VASP calculations at the LDA level gave the ionisation energy, surface energy and minimum direct gap of the 6 films that contain lithium listed here.

| crystal | crystal structure | film | ionisation energy (eV) | surface energy (J/m²) | minimum direct gap (eV) |
|---|---|---|---|---|---|
| Li2LuCl5(100) | I4/m | 8.1 Å | 7.69 | 0.512 | 3.498 |
| Li3Zn2SbO6(010) | C2/m | 4.5 Å | 5.81 | 1.255 | 2.320 |
| Li3ICl2(100) | I4/mmm | 7.8 Å | 5.26 | 0.243 | 3.110 |
| Li3AlGa2O6(100) | C2/m | 4.3 Å | 5.20 | 1.836 | 2.209 |
| Li2Bi2Se3S(100) | Imm2 | 8.4 Å | 5.02 | 0.418 | 0.679 |
| Li3Sb(11-20) | P6_3/mmc | 4.6 Å | 3.61 | 0.582 | 0.811 |

The highest surface energy belongs to Li3AlGa2O6(100), the lowest to Li3ICl2(100). The surface energy does not follow the minimum direct gap in any clear way here.